### Results for point defects in crystals that contain tellurium: maximum atomic spin moment and gap between filled and empty levels

Calculations with PBE in GPAW gave the maximum atomic spin moment and gap between filled and empty levels of 6 point defects in crystals that contain tellurium. These values are collected in the table. The structures used here come from an earlier relaxation with r2SCAN.

| crystal | crystal structure | defect | max. spin moment of an atom (μB) | gap between filled and empty levels (eV) |
|---|---|---|---|---|
| BeTe | zinc blende | close pair of Sb dopants, cell of 32 atoms | 0.00 | 0.26 |
| WTeSe | – | P-doped, sheet, cell of 36 atoms | 0.14 | 0.21 |
| BaTe | rock salt | Bi-doped, cell of 32 atoms | 0.20 | 0.00 |
| ZnCdTe2 | Cm | Sb-doped, cell of 32 atoms | 0.26 | 0.14 |
| Zn3TeO6 | R3 | Te vacancy, cell of 39 atoms | 0.43 | 0.00 |
| Mg3Te2Se | I-4m2 | 16.7% Mn | 4.16 | 1.65 |

Here the maximum atomic spin moment does not follow the gap between filled and empty levels in any clear pattern. Mg3Te2Se with 16.7% Mn has the largest maximum atomic spin moment in the table, at 4.16 μB. BeTe (close pair of Sb dopants) has the smallest, at 0.00 μB.